Using w2dynamics at the PBEsol+DMFT level, we calculated the maximum instantaneous d-shell moments of 7 crystals of two elements. The results are tabulated below. All structures were first relaxed with r2SCAN and then used unchanged in the calculations. The calculations assume a paramagnet at 600 K. The calculations do not produce the mean atomic mass, which is determined by the formula of each crystal.

| crystal | max. instantaneous moment of a d shell (μB) | mean atomic mass (u) |
|---|---|---|
| PtMo (Pmma) | 1.76 | 145.52 |
| Nb3Si (Pm-3n) | 1.73 | 76.70 |
| MoB (Cmcm) | 1.72 | 53.38 |
| VIr (Cmmm) | 1.84 | 121.58 |
| In3Fe (P4_2/mnm) | 1.83 | 100.08 |
| NbN (WC type) | 1.57 | 53.46 |
| TiS2 (rutile) | 1.46 | 37.33 |

As a rule, though not in every case, the mean atomic mass is higher where the maximum instantaneous d-shell moment is larger. The tendency does not hold for MoB and NbN. The maximum instantaneous d-shell moment is 1.72 μB for MoB and 1.57 μB for NbN, while the mean atomic mass is 53.38 u and 53.46 u respectively, so the mean atomic mass of MoB is lower. The maximum instantaneous d-shell moment ranges from 1.46 μB for TiS2 to 1.84 μB for VIr.